Here we collect 13 point defects in crystals that contain silver. For each one the table gives the distance to the site's neighbours and density of states near the Fermi level, calculated with PBEsol using VASP.

```
crystal     crystal structure                                           defect  mean distance to neighbours (Å)  DOS within 0.4 eV of the Fermi level (states/eV per atom)
Ag3Hg              Cu3Au type                       Ga-doped, cell of 32 atoms                            2.868                                                      0.269
InAgSe2                  R-3m                       Ga-doped, cell of 28 atoms                            2.664                                                      0.359
SrAg2                    Imma                                         12.5% La                            3.504                                                      0.457
RbIn6Ag4                P-6m2                                           25% Hg                            2.988                                                      0.349
AgAu2                    Immm                                           25% Ga                            2.867                                                      0.289
Li4InAgSn2               R-3m                       Pb-doped, cell of 32 atoms                            2.933                                                      0.312
Ag                   P6_3/mmc                       Pb-doped, cell of 36 atoms                            2.938                                                      0.258
AgO                  P4_2/mmc                                            25% N                            2.067                                                      0.414
TaAgS3                   Cmcm                       As-doped, cell of 30 atoms                            2.534                                                      0.149
Cu3Ag                  P4/mmm  16.7% Au, −2% biaxial strain in the (001) plane                            2.662                                                      0.286
Ti2Ag                  I4/mmm                       In-doped, cell of 27 atoms                            2.918                                                      0.825
AgAu2Pd                  P2/m                                         6.25% Mg                            2.825                                                      0.322
Cu3Ag3Sn2                  Pm                                         16.7% Ni                            2.778                                                      0.280
```

Knowing the density of states near the Fermi level of one of these crystals tells you little about its distance to the site's neighbours. Among these crystals, In-doped Ti2Ag has the highest density of states near the Fermi level (0.825 states/eV per atom) and As-doped TaAgS3 the lowest (0.149 states/eV per atom).